**Table of maximum zone-centre phonon frequency without LO shift, Poisson's ratio and Debye temperature for crystals that contain germanium**

Below are 14 crystals that contain germanium. For each, the maximum zone-centre phonon frequency without LO shift, Poisson's ratio and Debye temperature were calculated with LDA, using CP2K 2026.2.

```
crystal     structure  max. phonon at Γ, no LO shift (cm⁻¹)  Poisson's ratio  elastic Debye temperature (K)
SiGe2Pb          Pmm2                                 352.9           0.2328                         284.40
GeSn2C           P3m1                                 536.5           0.2773                         308.53
Si3Ge           P-4m2                                 496.7           0.2157                         538.83
MoGeO4           Cmmm                                 801.4           0.2993                         679.63
Cd2Ge    antifluorite                                 130.8           0.4141                         148.04
SiGe7           P-43m                                 388.1           0.2025                         390.00
Si3Ge            C2/m                                 510.0           0.2160                         538.07
NiGe2        fluorite                                 206.3           0.3740                         293.79
Ge5Pb           I-4m2                                 266.0           0.2327                         281.98
Ge7C           Pmn2_1                                 570.2           0.2217                         397.23
Ge3Se2S          Immm                                 191.7           0.1946                         378.16
Al2GeSe         I-42d                                 391.6           0.2702                         353.51
Ge2SnS3          P3m1                                 261.9           0.2555                         307.90
ZnGeSb2         I-42d                                 229.0           0.2646                         253.97
```

The maximum zone-centre phonon frequency without LO shift spans a range from 130.8 cm⁻¹ for Cd2Ge to 801.4 cm⁻¹ for MoGeO4. On the whole, the maximum zone-centre phonon frequency without LO shift is higher where the Debye temperature is higher. This is a tendency, not a law. Compare Ge3Se2S and SiGe2Pb. The Debye temperature of Ge3Se2S is higher, at 378.16 K against 284.40 K. Yet its maximum zone-centre phonon frequency without LO shift is lower: 191.7 cm⁻¹ against 352.9 cm⁻¹. The crystals GeSn2C and Ge2SnS3 have almost equal Debye temperature (308.53 K and 307.90 K). Yet their maximum zone-centre phonon frequency without LO shift is clearly different (536.5 cm⁻¹ and 261.9 cm⁻¹).